Shear modulus and band gap calculated for crystals of three elements

Listed below are 18 crystals of three elements together with their shear modulus and band gap. Each value comes from a calculation with PBEsol in VASP.

```
crystal   structure  shear modulus (GPa)  band gap (eV)
FeNiPt         P3m1                  100          0.000
Ti3Ru2Os      P-3m1                  123          0.000
Y2AsP        P4/mmm                   59          0.000
ZnOsO4         P2/c                   61          0.000
In4SbAs3      I-42m                   25          0.000
NbPdSi         Pnma                   92          0.000
ScZrN2       P4/mmm                  179          0.000
La3GaN4       Pm-3m                   44          0.000
K2PdAs2        Cmcm                   12          0.539
Al4BiSb3       Pmm2                   27          0.897
Ba4Se3O       Pm-3m                   25          1.308
HfSiS4     I4_1/amd                   46          1.596
Rb3KH4        Pm-3m                   10          2.391
BaTa2O6        Pbam                   68          2.861
ZrW2O8         C2/m                   23          2.940
Y3GaO6           R3                   61          4.197
GeC3O8           C2                   77          4.201
Li8GeO6         R-3                   68          4.236
```

There is no clear connection between the shear modulus and the band gap of these crystals. The highest shear modulus in the table belongs to ScZrN2 (179 GPa), and the lowest belongs to Rb3KH4 (10 GPa).